## Table of change in volume per atom, distance to the site's neighbours and density of states near the Fermi level for point defects in crystals that contain sulfur

The table lists the change in volume per atom, distance to the site's neighbours and density of states near the Fermi level of 8 point defects in crystals that contain sulfur, as calculated with PBE+D3(BJ) in the unnamed plane-wave code.

| crystal | crystal structure | defect | change in volume (%) | mean distance to neighbours (Å) | DOS within 0.4 eV of the Fermi level (states/eV per atom) |
|---|---|---|---|---|---|
| Nb2W2Se3S5 | P3m1 | P-doped, cell of 36 atoms | -0.07 | 2.44 | 0.376 |
| NbSbS4 | P-6m2 | Mo-doped, cell of 24 atoms | -0.36 | 2.45 | 0.486 |
| TaW2MoS8 | Pmm2 | Cl-doped, cell of 24 atoms | 0.21 | 2.49 | 0.133 |
| HfNbSnS6 | P3m1 | Zr-doped, cell of 36 atoms | 0.01 | 2.54 | 0.249 |
| ZrVS4 | P-6m2 | P-doped, +1% biaxial strain in the (0001) plane, cell of 24 atoms | -1.33 | 2.56 | 0.478 |
| TiPtS4 | P-3m1 | In-doped, cell of 24 atoms | 0.64 | 2.58 | 0.180 |
| PtSeS | P3m1 | 11.1% Cl | 1.99 | 2.59 | 0.255 |
| V2TeSeS2 | P3m1 | 25% In | 5.39 | 2.99 | 0.594 |

Crystals with a larger distance to the site's neighbours tend to have a larger change in volume per atom as well. The tendency is not followed by P-doped ZrVS4 and P-doped Nb2W2Se3S5. Although the distance to the site's neighbours of P-doped ZrVS4 is larger (2.56 Å against 2.44 Å), its change in volume per atom is smaller than that of P-doped Nb2W2Se3S5 (-1.33 % against -0.07 %). Values of distance to the site's neighbours extend from 2.44 Å, calculated for P-doped Nb2W2Se3S5, up to 2.99 Å, calculated for V2TeSeS2 with 25% In. For the 3 crystals that contain niobium, the mean distance to the site's neighbours amounts to 2.48 Å. For all others it is 2.64 Å.